Table of density, volume per atom and maximum zone-centre phonon frequency without LO shift for crystals of three elements

Calculations with r2SCAN in the unnamed plane-wave code gave the density, volume per atom and maximum zone-centre phonon frequency without LO shift of 10 crystals of three elements shown in the table.

| crystal | density (g/cm³) | volume per atom (Å³) | max. phonon at Γ, no LO shift (cm⁻¹) |
|---|---|---|---|
| AlIn2Sb3 (Imm2) | 5.20 | 33.122 | 301.74 |
| GaIn3P4 (P3m1) | 4.58 | 24.379 | 361.96 |
| In3AsN2 (I-4m2) | 6.44 | 19.212 | 485.67 |
| Y3NbO7 (Cmcm) | 5.46 | 13.046 | 905.04 |
| BaTiO3 (Amm2) | 5.95 | 13.021 | 545.02 |
| Si4GeC3 (P-43m) | 3.63 | 12.654 | 665.05 |
| ScAl3C3 (P6_3/mmc) | 3.32 | 11.580 | 829.59 |
| LuPO4 (I4_1/amd) | 6.52 | 11.460 | 1068.16 |
| LiAlO2 (P4_12_12) | 2.63 | 10.391 | 846.64 |
| Li2GeF6 (P321) | 3.60 | 10.264 | 646.88 |

The largest value of maximum zone-centre phonon frequency without LO shift belongs to LuPO4 (1068.16 cm⁻¹), the smallest to AlIn2Sb3 (301.74 cm⁻¹). In most cases, the higher the maximum zone-centre phonon frequency without LO shift, the smaller the volume per atom. The tendency does not hold for Y3NbO7 compared with Li2GeF6. Although Y3NbO7 has the higher maximum zone-centre phonon frequency without LO shift (905.04 cm⁻¹, against 646.88 cm⁻¹ for Li2GeF6), its volume per atom of 13.046 Å³ is larger than the 10.264 Å³ of Li2GeF6. The 3 crystals that contain indium have a mean maximum zone-centre phonon frequency without LO shift of 383.12 cm⁻¹. For the others, the mean is 786.63 cm⁻¹.